Calculated values: surface energy and mean nearest-neighbour distance of films with (10-10) faces

This table covers 12 films with (10-10) faces. Their surface energy and mean nearest-neighbour distance were obtained from calculations with PET-OMat-S in UPET.

\begin{tabular}{lrrrr}
\hline
crystal & crystal structure & film & surface energy (J/m²) & mean nearest-neighbour distance (Å) \\
\hline
LaY(10-10) & R-3m & 5.3 Å & 0.8 & 3.394 \\
YMg2(10-10) & P6\_3/mmc & 15.6 Å & 0.8 & 3.122 \\
Ti(10-10) & hcp & 7.6 Å & 1.8 & 2.843 \\
Ca3Ag3SbAs2(10-10) & P-62m & 18.7 Å & 0.8 & 2.842 \\
CdTe(10-10) & wurtzite & 7.9 Å & 0.2 & 2.796 \\
Pd(10-10) & hcp & 14.1 Å & 1.3 & 2.739 \\
AlSb(10-10) & wurtzite & 15.1 Å & 0.5 & 2.672 \\
CdPbSeS(10-10) & P6\_3mc & 3.6 Å & 0.2 & 2.632 \\
AlP(10-10) & NiAs type & 18.6 Å & 0.9 & 2.501 \\
V2AlC(10-10) & P6\_3/mmc & 10.1 Å & 2.9 & 2.172 \\
NbN(10-10) & NiAs type & 5.2 Å & 1.6 & 2.134 \\
AlF3(10-10) & R-3c & 4.3 Å & 0.6 & 1.760 \\
\hline
\end{tabular}

The table shows no clear relation between the surface energy and the mean nearest-neighbour distance.